**Lattice parameter b and lattice parameter a in a set of crystals of space group Pmn2_1**

For 6 crystals of space group Pmn2_1, I computed the lattice parameter b and lattice parameter a with VASP at the AM05 level, and the results are collected in the following table.

| crystal | b (Å) | a (Å) |
|---|---|---|
| TiCoGe2 | 5.7040 | 3.876 |
| ZrNiSi2 | 5.6208 | 3.851 |
| HfNiSi2 | 5.5865 | 3.842 |
| TiNiGe2 | 5.7202 | 3.889 |
| TiNiSi2 | 5.4005 | 3.790 |
| TiIrGe2 | 5.5746 | 3.741 |

A larger lattice parameter a usually goes together with a larger lattice parameter b in this table. TiNiSi2 does not fit this tendency: its lattice parameter a is larger than that of TiIrGe2 (3.790 Å against 3.741 Å), yet its lattice parameter b is smaller (5.4005 Å against 5.5746 Å). The series TiNiSi2 3.790 Å, ZrNiSi2 3.851 Å, HfNiSi2 3.842 Å differs in one element only, taken from successive rows of one group. The lattice parameter a rises at some steps and falls at others. The lattice parameter a ranges from 3.741 Å for TiIrGe2 to 3.889 Å for TiNiGe2.